Crystals that contain lithium: elastic constant C13 and minimum optical phonon frequency

Below are 15 crystals that contain lithium with their elastic constant C13 and minimum optical phonon frequency. All values come from PBEsol calculations run in SIESTA 5.4.2.

<table>
<tr><th>crystal</th><th>structure</th><th>C13 (GPa)</th><th>min. optical phonon at Γ (cm⁻¹)</th></tr>
<tr><td>Na4LiH5</td><td>I4/mmm</td><td>12</td><td>-157.8</td></tr>
<tr><td>Li2InPTe</td><td>P4/mmm</td><td>6</td><td>-47.8</td></tr>
<tr><td>LiHgC12</td><td>P6/mmm</td><td>-1</td><td>16.3</td></tr>
<tr><td>Na4LiBr5</td><td>I4/mmm</td><td>10</td><td>31.5</td></tr>
<tr><td>Li4AgCl5</td><td>I4/mmm</td><td>21</td><td>32.0</td></tr>
<tr><td>Li4NiHg2Sn</td><td>R3m</td><td>36</td><td>52.0</td></tr>
<tr><td>LiTaO2</td><td>P6_3/mmc</td><td>46</td><td>56.9</td></tr>
<tr><td>Li4BrCl3</td><td>R-3m</td><td>17</td><td>70.0</td></tr>
<tr><td>LiInS2</td><td>I-42d</td><td>34</td><td>79.4</td></tr>
<tr><td>Li2Zn4PdPt</td><td>R-3m</td><td>69</td><td>79.8</td></tr>
<tr><td>LiYTeSe</td><td>P3m1</td><td>15</td><td>100.7</td></tr>
<tr><td>Li6BrClO2</td><td>P4/mmm</td><td>31</td><td>116.0</td></tr>
<tr><td>LiCuSi</td><td>P-62m</td><td>48</td><td>127.9</td></tr>
<tr><td>LiNbO3</td><td>R3c</td><td>72</td><td>146.7</td></tr>
<tr><td>LiInO2</td><td>R-3m</td><td>46</td><td>173.1</td></tr>
</table>

Sorting by elastic constant C13 roughly sorts by minimum optical phonon frequency too: a higher elastic constant C13 mostly goes with a higher minimum optical phonon frequency. Compare Li4NiHg2Sn and LiYTeSe: the elastic constant C13 of Li4NiHg2Sn is higher (36 GPa against 15 GPa), while its minimum optical phonon frequency of 52.0 cm⁻¹ is lower than the 100.7 cm⁻¹ of LiYTeSe. The mean elastic constant C13 is 49 GPa for the 4 crystals that contain oxygen and 24 GPa for all others. The elastic constant C13 is highest for LiNbO3 and lowest for LiHgC12, with values of 72 GPa and -1 GPa.

Negative values here are imaginary frequencies rather than real ones, and they indicate that the structure is unstable in this form.